## Crystals that contain aluminium: calculated minimum optical phonon frequency, maximum zone-centre phonon frequency without LO shift and Young's modulus

Using GPAW with r2SCAN+D3(BJ), we calculated the minimum optical phonon frequency, maximum zone-centre phonon frequency without LO shift and Young's modulus of 7 crystals that contain aluminium, and the results are collected in the table.

```
crystal    structure  min. optical phonon at Γ (cm⁻¹)  max. phonon at Γ, no LO shift (cm⁻¹)  Young's modulus (GPa)
Al3BAs2P2       P3m1                            70.89                                 683.3                 134.37
AlGaInP3        P3m1                            60.36                                 447.8                 116.48
AlGaSbP         Pmm2                            82.45                                 407.4                 105.57
AlGaInSb3       P3m1                            26.08                                 324.4                  71.73
Al4Se3S         P3m1                            21.94                                 474.9                  47.80
Al2TeSe       P6_3mc                            18.55                                 451.0                  41.74
LaAlTe3         P3m1                            32.13                                 360.2                  35.04
```

Minimum optical phonon frequency and Young's modulus tend to rise together here: where the minimum optical phonon frequency is higher, the Young's modulus is usually higher too. For LaAlTe3 (minimum optical phonon frequency 32.13 cm⁻¹, Young's modulus 35.04 GPa) and Al4Se3S (minimum optical phonon frequency 21.94 cm⁻¹, Young's modulus 47.80 GPa), the tendency fails: the higher minimum optical phonon frequency belongs to LaAlTe3, yet its Young's modulus is lower. Crystals that contain phosphorus, 3 in all, reach a mean Young's modulus of 118.81 GPa. The remaining ones come to 49.08 GPa. Values of Young's modulus range from 35.04 GPa for LaAlTe3 up to 134.37 GPa for Al3BAs2P2.

Some of these crystals exist only on paper. Calculations of this kind cannot show whether all of them can be made.